For 10 crystals that contain gallium, we calculated the minimum direct gaps with MS2, using GPAW, and collect the results here. Geometries were relaxed with r2SCAN before the runs reported here. The mean atomic mass is not a calculated result but follows from the formula.

\begin{tabular}{lrr}
\hline
crystal & minimum direct gap (eV) & mean atomic mass (u) \\
\hline
AlGa2P3 (Cm) & 2.019 & 43.2 \\
Ga5As4P (Imm2) & 1.184 & 67.9 \\
YScGa4N6 (Cm) & 2.833 & 41.4 \\
AlGaAg2Te4 (I-4) & 1.010 & 102.9 \\
Al2GaAs3 (Imm2) & 2.016 & 58.1 \\
GaSb (zinc blende) & 0.343 & 95.7 \\
AlGa2In3N6 (Amm2) & 1.397 & 49.6 \\
AlGa2AsP2 (I-4m2) & 1.881 & 50.5 \\
GaPO4 (I-4) & 5.524 & 27.4 \\
GaB2As3 (P3m1) & 0.949 & 52.7 \\
\hline
\end{tabular}

In this set, the minimum direct gap is largest for GaPO4 (5.524 eV) and smallest for GaSb (0.343 eV). On the whole, entries whose minimum direct gap is larger show a lower mean atomic mass. Compare Ga5As4P and GaB2As3: Ga5As4P has the larger minimum direct gap, 1.184 eV against 0.949 eV, yet its mean atomic mass of 67.9 u is higher than the 52.7 u found for GaB2As3.